**Crystals of space group P6_3/mmc and their calculated minimum direct gap, volume per atom and density**

For 10 crystals of space group P6_3/mmc, the table gives the minimum direct gap, volume per atom and density as obtained from LDA calculations carried out with SIESTA 5.4.2.

\begin{tabular}{lrrr}
\hline
crystal & minimum direct gap (eV) & volume per atom (Å³) & density (g/cm³) \\
\hline
KMgBO3 & 4.226 & 10.65 & 3.177 \\
Li2S & 3.424 & 15.05 & 1.689 \\
AlAgO2 & 2.722 & 10.71 & 6.469 \\
AlCuO2 & 2.597 & 9.59 & 5.301 \\
LiO & 2.091 & 7.69 & 2.475 \\
WS2 & 1.917 & 16.95 & 8.096 \\
MoS2 & 1.762 & 16.93 & 5.233 \\
SnO2 & 1.169 & 29.02 & 2.874 \\
NaS & 1.106 & 20.51 & 2.229 \\
InSe & 0.213 & 28.43 & 5.660 \\
\hline
\end{tabular}

The volume per atom ranges from 7.69 Å³ for LiO to 29.02 Å³ for SnO2. There is a general tendency in the table for the volume per atom to be smaller when the minimum direct gap is larger. Li2S and LiO show that the rule can fail. The minimum direct gap is larger for Li2S (3.424 eV) than for LiO (2.091 eV), whereas the volume per atom is larger for Li2S (15.05 Å³) than for LiO (7.69 Å³). With LDA, calculated volumes usually come out slightly too small, and the densities correspondingly slightly too high.